I calculated the mean nearest-neighbour distance and band gap of 8 crystals of space group R3m that contain iodine with rev-vdW-DF2 in Quantum ESPRESSO 7.5, and the table below lists the results.

| crystal | mean nearest-neighbour distance (Å) | band gap (eV) |
|---|---|---|
| SrPbSbI | 3.20 | 1.25 |
| PbIBr | 3.13 | 2.32 |
| SrPbAsI | 3.08 | 1.40 |
| SrPbPI | 3.02 | 1.55 |
| Tl2GeI3Cl3 | 2.73 | 0.00 |
| InTlGeI3Cl3 | 2.72 | 0.00 |
| GaAuIN | 2.51 | 0.00 |
| ScAuIN | 2.49 | 0.00 |

On the whole the mean nearest-neighbour distance goes up with the band gap, with some exceptions. SrPbPI and SrPbSbI do not fit the trend: band gap 1.55 eV against 1.25 eV, yet mean nearest-neighbour distance 3.02 Å against 3.20 Å, so the mean nearest-neighbour distance of SrPbPI is smaller. Down the group (SrPbPI 3.02 Å, SrPbAsI 3.08 Å, SrPbSbI 3.20 Å) the mean nearest-neighbour distance climbs steadily, with no step going the other way.